# Computed maximum shift of a host atom, outward shift of the neighbours and defect formation energy for bismuth vacancies

Below are PET-OMat-S values of maximum shift of a host atom, outward shift of the neighbours and defect formation energy for 9 bismuth vacancies, all calculated with UPET.

| crystal | crystal structure | defect | max. shift of a host atom (Å) | mean outward shift of neighbours (Å) | defect formation energy (eV) |
|---|---|---|---|---|---|
| La4BiSb | I4mm | Bi vacancy, cell of 29 atoms | 0.09 | 0.0 | 3.645 |
| CoBi | NiAs type | Bi vacancy, cell of 31 atoms | 0.07 | 0.0 | 3.023 |
| Na6TlBi | R-3m | Bi vacancy, cell of 31 atoms | 0.24 | 0.0 | 1.593 |
| BaNaBi | P-62m | Bi vacancy (next to 6 Ba and 3 Na), cell of 26 atoms | 0.07 | 0.0 | 2.731 |
| BiSbTe2Se | – | Bi vacancy, sheet, cell of 19 atoms | 1.80 | 0.1 | 1.895 |
| AlNi6Bi | P4/mmm | Bi vacancy, cell of 31 atoms | 0.21 | -0.1 | 1.713 |
| SrBi2Te4 | – | Bi vacancy, sheet, cell of 27 atoms | 0.94 | 0.2 | 1.873 |
| Lu2AgIrBi2 | R3m | Bi vacancy (4-fold site), cell of 23 atoms | 0.16 | -0.1 | 2.725 |
| Zr3Mo3Bi2 | R32 | Bi vacancy, cell of 31 atoms | 0.45 | -0.1 | 2.230 |

In most cases, the higher the defect formation energy, the smaller the maximum shift of a host atom. The Bi vacancy in BiSbTe2Se runs against this trend: its defect formation energy is higher than that of the Bi vacancy in Na6TlBi (1.895 eV against 1.593 eV), yet its maximum shift of a host atom is larger (1.80 Å against 0.24 Å). The same kind of exception is seen for the Bi vacancy in Zr3Mo3Bi2 relative to the Bi vacancy in AlNi6Bi. The defect formation energy of the Bi vacancy in Zr3Mo3Bi2 is higher at 2.230 eV versus 1.713 eV, yet its maximum shift of a host atom of 0.45 Å is larger than the 0.21 Å found for the Bi vacancy in AlNi6Bi.

Defect energies are for neutral defects, with atoms exchanged with the pure elements.